**Calculated values of distance to the site's neighbours, density of states near the Fermi level and maximum atomic spin moment for point defects in crystals that contain iron**

The table lists the distance to the site's neighbours, density of states near the Fermi level and maximum atomic spin moment of 8 point defects in crystals that contain iron, which we calculate with r2SCAN in VASP 6.6.1.

\begin{tabular}{lrrrrr}
\hline
crystal & crystal structure & defect & mean distance to neighbours (Å) & DOS within 0.4 eV of the Fermi level (states/eV per atom) & max. spin moment of an atom (μB) \\
\hline
GaFe & CsCl type & Pb-doped, cell of 32 atoms & 2.76 & 0.8 & 2.557 \\
AlFe3 & Cu3Au type & 8.33\% Pd & 2.63 & 0.5 & 2.631 \\
Fe & bcc & 6.25\% Pd & 2.54 & 0.7 & 2.824 \\
Fe11Si5 & Pm-3m & 20\% Sb & 2.61 & 0.6 & 2.827 \\
FeCo3Ni3Pt & P4mm & 16.7\% Cu, −1.5\% biaxial strain in the (001) plane & 2.51 & 0.8 & 3.008 \\
Fe2N & P-31m & C-doped, cell of 27 atoms & 1.97 & 0.6 & 3.083 \\
Fe3Ni5Pt4 & Pmmm & 25\% Zn & 2.60 & 0.6 & 3.377 \\
InFeO3 & R3c & 12.5\% Cd & 2.27 & 0.2 & 4.127 \\
\hline
\end{tabular}

InFeO3 with 12.5% Cd has the largest maximum atomic spin moment in the table, 4.127 μB, and Pb-doped GaFe has the smallest maximum atomic spin moment, 2.557 μB. In most cases, a larger distance to the site's neighbours goes with a smaller maximum atomic spin moment. Fe3Ni5Pt4 with 25% Zn and FeCo3Ni3Pt with 16.7% Cu go against this tendency: Fe3Ni5Pt4 with 25% Zn has the larger distance to the site's neighbours (2.60 Å against 2.51 Å), yet its maximum atomic spin moment is larger, 3.377 μB against 3.008 μB.